The table lists the minimum direct gaps of 12 crystals that contain indium, calculated with LDA in CP2K 2026.2. Crystal structures were relaxed beforehand with r2SCAN. Mean atomic mass: computed from the formula, independent of the calculations.

```
crystal           minimum direct gap (eV)  mean atomic mass (u)
Sc3Al3In2N8 (Cm)                     1.77                 34.84
YSc2InN4 (R-3m)                      1.46                 43.71
InAlN2 (I-42d)                       1.45                 42.45
YScInN3 (C2/m)                       1.44                 48.45
Sc4InN5 (R-3m)                       1.28                 36.47
YInAsN (P3m1)                        0.72                 73.16
AlInAs2 (Pmn2_1)                     0.47                 72.91
Y3ScIn2N6 (Pmmm)                     0.30                 52.11
AlIn5N6 (P31m)                       0.28                 57.09
InAgS2 (Pna2_1)                      0.27                 71.70
In6AsP5 (C222)                       0.17                 76.56
AlIn7N8 (Cm)                         0.15                 58.92
```

No crystal in the table exceeds Sc3Al3In2N8 in minimum direct gap (1.77 eV), and none falls below AlIn7N8 (0.15 eV). Crystals with a larger minimum direct gap tend to have a lower mean atomic mass. Counter to this, YInAsN combines a larger minimum direct gap than AlIn5N6 (0.72 eV against 0.28 eV) with a higher mean atomic mass (73.16 u against 57.09 u). For the 5 members that contain scandium, the mean minimum direct gap is 1.25 eV. For all other members it is 0.50 eV. These results do not establish that every crystal listed can be made. Some of the crystals exist only on paper.